### Point defects in crystals that contain magnesium: change in volume per atom and substitution energy

For 12 point defects in crystals that contain magnesium, the table gives the change in volume per atom and substitution energy as calculated with r2SCAN in the unnamed plane-wave code.

| crystal | crystal structure | defect | change in volume (%) | substitution energy (eV) |
|---|---|---|---|---|
| MgWO4 | P2/c | Se-doped, cell of 24 atoms | 11.813 | 5.5 |
| Mg2SiO4 | P-3m1 | In-doped, cell of 42 atoms | 2.562 | 7.7 |
| MgTaNbO6 | P-42_1m | Mo-doped, cell of 36 atoms | −0.471 | 3.3 |
| Mg2TaN3 | C2/m | Sn-doped, cell of 36 atoms | 0.922 | 6.0 |
| MgCN2 | P6_3/mmc | Au-doped, cell of 72 atoms | 1.209 | 6.4 |
| MgSe | wurtzite | Bi-doped, cell of 72 atoms | 0.988 | 4.2 |
| MgHgS2 | Cm | Ag-doped, cell of 32 atoms | 0.174 | 4.0 |
| MgCd5Te6 | P3m1 | Cu-doped, cell of 36 atoms | −1.921 | 1.5 |
| Mg3Pb4Se4S3 | R3m | As-doped, cell of 42 atoms | −0.363 | 1.9 |
| MgPt5P | P4/mmm | Ag-doped, cell of 28 atoms | 0.646 | 3.1 |
| MgMoO4 | C2/m | V-doped, cell of 24 atoms | −1.095 | 1.0 |
| MgIn4HgS8 | F-43m | Zn-doped, cell of 56 atoms | −1.062 | −1.3 |

- A larger change in volume per atom mostly goes with a higher substitution energy in this table.
- The tendency does not hold for Se-doped MgWO4 and Au-doped MgCN2: Se-doped MgWO4 has the larger change in volume per atom, 11.813 % against 1.209 %, but a lower substitution energy, 5.5 eV against 6.4 eV.
- At the top of the range of change in volume per atom is Se-doped MgWO4 with 11.813 %. At the bottom is Cu-doped MgCd5Te6 with −1.921 %.

Defect energies in this section assume neutral defects and atoms exchanged with the pure elements.